### Crystals that contain palladium: Fermi velocity and degree of spin polarisation near the Fermi level

Each row gives the Fermi velocity and degree of spin polarisation near the Fermi level of one of 8 crystals that contain palladium, as calculated with revTPSS in VASP 6.6.1. The crystal structures were relaxed beforehand with PBE.

| crystal | mean Fermi velocity (×10⁵ m/s) | degree of spin polarisation (%) |
|---|---|---|
| Fe2CoPd (P-6m2) | 2.31 | 76 |
| CoNiPd (P-6m2) | 2.49 | 75 |
| CoPd (R-3m) | 3.53 | 74 |
| Fe2CoPd (P4/mmm) | 3.81 | 51 |
| FeCoPd (I4mm) | 3.27 | 64 |
| NiPdPt2 (Pmmm) | 2.91 | 37 |
| Mn2ZnPd (P4/mmm) | 5.26 | 36 |
| FePd (R-3m) | 3.72 | 69 |

Fermi velocity and degree of spin polarisation near the Fermi level tend to move in opposite directions in this table. FePd and NiPdPt2 do not fit. The Fermi velocity is higher for FePd (3.72 ×10⁵ m/s against 2.91 ×10⁵ m/s), while the degree of spin polarisation near the Fermi level of FePd is higher (69 % against 37 %). Degree of spin polarisation near the Fermi level ranges from 36 % for Mn2ZnPd to 76 % for Fe2CoPd (P-6m2).